# Computed band gaps for crystals of three elements

Using VASP at the HSEsol level, I obtained the band gaps of 11 crystals of three elements, as listed below. The structures used here had already been relaxed with PBEsol. The mean atomic mass is not a result of my calculations. It follows directly from the formula.

| crystal | structure | mean atomic mass (u) | band gap (eV) |
|---|---|---|---|
| MgHgS2 | P4/mmm | 72.25 | 0.00 |
| CrPtTe2 | P-3m1 | 125.57 | 0.00 |
| NaZnAs | P4/nmm | 54.43 | 1.20 |
| Al4SbAs3 | R3m | 56.81 | 1.26 |
| SrMg2As2 | P-3m1 | 57.21 | 1.88 |
| TiGeO4 | P2_1/c | 30.75 | 3.10 |
| MnCr2O4 | I4_1md | 31.85 | 3.80 |
| Cs2SnCl6 | Fm-3m | 66.36 | 3.94 |
| Ti3GeO8 | Cm | 28.69 | 3.95 |
| CdTiO3 | R-3 | 41.65 | 4.62 |
| LiSi2N3 | Cmc2_1 | 17.52 | 6.42 |

Of the crystals in the table, 3 contain arsenic. Their mean band gap is 1.45 eV, against 3.23 eV for the remaining ones. Crystals with a higher mean atomic mass mostly have a smaller band gap. The tendency does not hold for Cs2SnCl6 and NaZnAs: although the mean atomic mass of Cs2SnCl6 (66.36 u) is higher than that of NaZnAs (54.43 u), the band gap of Cs2SnCl6 (3.94 eV) is larger than that of NaZnAs (1.20 eV).